For this exercise, 11 crystals that contain nickel were calculated with MACE-MPA-0 in MACE 0.3.16, and the table gives their elastic constant C11 and mean nearest-neighbour distance.

```
crystal,structure,C11 (GPa),mean nearest-neighbour distance (Å)
Co2NiRu,R3m,416,2.50
CoNi2PtMo4,P4/mmm,330,2.64
Al4Co3Ni4,P3m1,262,2.39
GdNi3B,Pm-3m,240,2.19
MnCo2Ni2W5,P4/mmm,225,2.56
Ni3PdSi8,P4/mmm,199,2.37
Ni2Si5,P4/mmm,164,2.37
NiGe,CsCl type,134,2.58
Ni3Ag3Sn2,P-6m2,132,2.77
NiPdRh4S8,F-43m,130,2.30
CoNiSn4,P4/mmm,124,2.69
```

Comparing the mean nearest-neighbour distance and the elastic constant C11 column, we find no clear trend between them. In this set, no crystal has a mean nearest-neighbour distance above that of Ni3Ag3Sn2 (2.77 Å), and none has one below that of GdNi3B (2.19 Å). Calculations of this kind do not tell us whether all of these crystals can be made. Some of them exist only on paper.